For 13 crystals that contain sodium, we calculated the mean nearest-neighbour distance and formation energy with PET-OMAD-S, running UPET 0.3.1. Here is what came out.

| crystal | structure | mean nearest-neighbour distance (Å) | formation energy (eV/atom) |
|---|---|---|---|
| NaLiCu2Te2 | P-3m1 | 2.738 | -0.48 |
| NaIn3 | Cu3Au type | 3.266 | -0.11 |
| Na4SnS4 | P-42_1c | 2.577 | -0.98 |
| NaCuCl2 | Amm2 | 2.429 | -0.99 |
| Na4Ag4TeSe2S | I4mm | 2.811 | -0.56 |
| Na2Cu2TeSe | P4mm | 2.717 | -0.50 |
| Na3As2PBr2 | Fmm2 | 2.624 | -0.59 |
| NaAgCl2 | P-3m1 | 2.756 | -1.12 |
| CsK3Na4Se4 | P-43m | 3.154 | -0.99 |
| Na4HgP2 | R-3m | 2.684 | -0.35 |
| Na2Mg2TeC | Pmm2 | 2.501 | 0.08 |
| NaLiGe2 | C2 | 2.679 | -0.08 |
| Na4HCl3 | Pm-3m | 2.754 | -1.39 |

The mean nearest-neighbour distance ranges from 2.429 Å for NaCuCl2 up to 3.266 Å for NaIn3. As far as this table goes, the formation energy and the mean nearest-neighbour distance look unrelated. Na4SnS4 and CsK3Na4Se4 have almost the same formation energy (-0.98 eV/atom and -0.99 eV/atom), but their mean nearest-neighbour distance differs clearly, 2.577 Å against 3.154 Å.